# Computed change in volume per atom and density of states near the Fermi level for point defects in crystals that contain boron

Calculation setup: r2SCAN, code unnamed. The table gives change in volume per atom and density of states near the Fermi level for 17 point defects in crystals that contain boron.

| crystal | crystal structure | defect | change in volume (%) | DOS within 0.4 eV of the Fermi level (states/eV per atom) |
|---|---|---|---|---|
| Mo3B | Cmcm | O-doped, cell of 24 atoms | 0.920 | 0.62 |
| ThCr2B6 | Immm | 8.33% F | 4.059 | 0.43 |
| VB2 | P6/mmm | Cr-doped, cell of 24 atoms | -0.553 | 0.38 |
| Mo5B6 | Cmmm | 10% V | -1.137 | 0.37 |
| WB | I4_1/amd | 25% Ta | 1.972 | 0.29 |
| ScB2 | P6/mmm | Lu-doped, cell of 54 atoms | 0.606 | 0.27 |
| AgBF5 | P4/n | 5% O | -0.650 | 0.27 |
| ThB6 | Pm-3m | Hf-doped, cell of 28 atoms | 0.048 | 0.23 |
| AlMoB | Cmcm | C-doped, cell of 30 atoms | -0.404 | 0.22 |
| MgB2 | P6/mmm | Ag-doped, cell of 72 atoms | 0.308 | 0.21 |
| LuRuB4 | Pbam | 3.12% C | -0.397 | 0.19 |
| YB2C2 | P4/mbm | Ta-doped, cell of 40 atoms | -2.612 | 0.15 |
| B13C2 | R-3m | 1.92% N | -0.774 | 0.14 |
| InBSbN | R3m | O-doped, cell of 28 atoms | 0.860 | 0.13 |
| YB4 | P4/mbm | Ca-doped, cell of 40 atoms | 0.274 | 0.12 |
| WB4 | Immm | Mo-doped, +1.5% biaxial strain in the (001) plane, cell of 30 atoms | -0.045 | 0.10 |
| GaBSb2 | P3m1 | Zn-doped, cell of 72 atoms | 0.950 | 0.07 |

Change in volume per atom and density of states near the Fermi level show no clear relation in this table.